### Linear thermal expansion coefficient at 300 K and elastic constant C11 of crystals with the rock-salt structure

I calculated the linear thermal expansion coefficient at 300 K and elastic constant C11 of 11 crystals with the rock-salt structure with PBEsol, using VASP 6.6.1, and collected the results in the table below.

```
crystal,linear thermal expansion at 300 K (×10⁻⁶/K),C11 (GPa)
ZrC,5.45,499.5
YN,8.24,348.4
ZnO,13.81,257.5
CaO,11.83,230.0
SrO,12.82,185.5
BaTe,14.81,78.3
TlCl,36.06,51.1
TlBr,35.70,48.6
TlI,35.08,46.8
KBr,39.54,37.0
KI,41.58,29.6
```

Most crystals with a higher elastic constant C11 come out with a smaller linear thermal expansion coefficient at 300 K. Compare TlCl with TlI. With 51.1 GPa against 46.8 GPa, TlCl has a higher elastic constant C11, yet its linear thermal expansion coefficient at 300 K of 36.06 ×10⁻⁶/K is larger than the 35.08 ×10⁻⁶/K of TlI. The elastic constant C11 ranges from 29.6 GPa for KI up to 499.5 GPa for ZrC.